# Table of change in volume per atom and distance to the site's neighbours for niobium-doped crystals

Calculations with PET-OMat-S in UPET 0.3.1 yield the change in volume per atom and distance to the site's neighbours of the 14 niobium-doped crystals in the table.

| crystal | crystal structure | defect | change in volume (%) | mean distance to neighbours (Å) |
|---|---|---|---|---|
| Mo | bcc | Nb-doped, cell of 32 atoms | 0.5 | 2.76 |
| HfZn2 | cubic Laves | Nb-doped, cell of 24 atoms | -1.0 | 3.05 |
| TaFe2 | P6_3/mmc | Nb-doped, cell of 36 atoms | 0.1 | 2.84 |
| W3MoO12 | Pmm2 | Nb-doped, cell of 32 atoms | 1.1 | 1.97 |
| La2Ti2O7 | Fd-3m | Nb-doped, cell of 44 atoms | 0.9 | 2.03 |
| ZrN | rock salt | Nb-doped, cell of 32 atoms | -0.6 | 2.31 |
| BaTiO3 | cubic perovskite | Nb-doped, cell of 40 atoms | 1.2 | 2.03 |
| ScV2AgO7 | C2 | Nb-doped, cell of 33 atoms | 1.4 | 1.88 |
| TiNiO3 | R-3 | Nb-doped, cell of 40 atoms | 1.1 | 2.03 |
| TaCo6Mo | P4/mmm | Nb-doped, cell of 32 atoms | 0.7 | 2.57 |
| MnSnO3 | R-3 | Nb-doped, cell of 40 atoms | -0.3 | 2.05 |
| WMoO6 | P4cc | Nb-doped, cell of 32 atoms | 2.6 | 1.96 |
| TaWMoN3 | R3 | Nb-doped, +0.75% biaxial strain in the (0001) plane, cell of 24 atoms | 0.1 | 2.24 |
| ZrTiO4 | Pmn2_1 | Nb-doped, cell of 24 atoms | 2.2 | 1.97 |

At the extremes of distance to the site's neighbours stand Nb-doped HfZn2 with 3.05 Å and Nb-doped ScV2AgO7 with 1.88 Å. On the whole, the change in volume per atom falls as the distance to the site's neighbours rises, though not in every case. A counterexample is Nb-doped Mo, whose distance to the site's neighbours of 2.76 Å is larger than the 2.05 Å of Nb-doped MnSnO3, while its change in volume per atom, 0.5 %, is larger than the -0.3 % found for Nb-doped MnSnO3. Nb-doped TaFe2 likewise departs from the trend. With a larger distance to the site's neighbours than Nb-doped ZrN (2.84 Å against 2.31 Å), it has a change in volume per atom that is larger, 0.1 % against -0.6 %. The mean distance to the site's neighbours is 1.99 Å for the 8 crystals that contain oxygen and 2.63 Å for all others.